For 13 crystals that contain nickel, the table gives the formation energies. These are calculated values, obtained with PBEsol in CP2K 2026.2. The mean atomic mass in the table is taken from the formula, not from the calculations.

| crystal | mean atomic mass (u) | formation energy (eV/atom) |
|---|---|---|
| NiCu2O4 (Imma) | 35.7 | -0.702 |
| In2NiH4 (I4/mmm) | 41.8 | 0.133 |
| In3NiPd (P3m1) | 101.9 | -0.327 |
| Ni3IrSi4 (Pm) | 60.1 | -0.591 |
| NiP (Pbca) | 44.8 | -0.526 |
| Ni5Pt3Si4 (P3m1) | 82.6 | -0.548 |
| CoNi4Pt3Si8 (Cm) | 69.0 | -0.630 |
| NiIrSi (half-Heusler) | 93.0 | 0.029 |
| Al2NiCu (Heusler) | 44.1 | -0.444 |
| Al4NiPt3 (R3) | 94.0 | -0.936 |
| BaAl9Ni2 (P6/mmm) | 41.5 | -0.374 |
| NiAsP (Pca2_1) | 54.9 | -0.356 |
| NiPtIr2Si4 (Pm) | 93.8 | -0.675 |

There is no clear trend linking the mean atomic mass to the formation energy in this set. A mean formation energy of -0.697 eV/atom is found for the 4 crystals that contain platinum, against -0.351 eV/atom for the remaining ones.